This table gives calculated values of the lattice parameter a, density and density of states near the Fermi level for 13 crystals of space group Pm that contain carbon. The calculations used r2SCAN as implemented in VASP. The mean atomic mass in the table is not a result of the calculations but follows directly from the chemical formula.

```
crystal     mean atomic mass (u)  a (Å)  density (g/cm³)  DOS within 0.2 eV of the Fermi level (states/eV per atom)
Ta2AlCN2                    71.5  5.018             10.6                                                       0.33
NbMo3C2N2                   54.1  5.030              8.6                                                       0.25
TiTa2CN2                    75.0  5.093             11.0                                                       0.34
Nb3WC2N2                    64.3  5.142              9.8                                                       0.37
Hf2Ti2CN                    79.8  5.171              9.3                                                       0.49
ZrSi3Ge2C2                  43.1  5.225              4.4                                                       0.09
Hf2Nb2CN3                   74.6  5.509             10.9                                                       0.25
Si2Ge3Sn2C                  65.4  5.568              5.1                                                       0.02
Hf6CN3                     112.5  5.577             13.4                                                       0.37
Si4Sn3C                     60.1  5.648              4.5                                                       0.18
Si7C                        26.1  6.034              2.5                                                       0.05
Si3Ge3SnC                   54.1  6.625              4.5                                                       0.12
Si3Sn2C3                    44.7  6.737              4.4                                                       0.23
```

The density of states near the Fermi level generally follows the density. A higher density usually comes with a higher density of states near the Fermi level, though not in every case. One counterexample is Si2Ge3Sn2C, whose density of 5.1 g/cm³ is higher than that of Si3Sn2C3 (4.4 g/cm³), although its density of states near the Fermi level, 0.02 states/eV per atom, is lower than the 0.23 states/eV per atom of Si3Sn2C3. Taking the 6 crystals that contain silicon as a group, their mean density of states near the Fermi level is 0.12 states/eV per atom. The remaining crystals average 0.34 states/eV per atom. Of the crystals in the table, Hf2Ti2CN has the highest density of states near the Fermi level at 0.49 states/eV per atom, and Si2Ge3Sn2C has the lowest, at 0.02 states/eV per atom.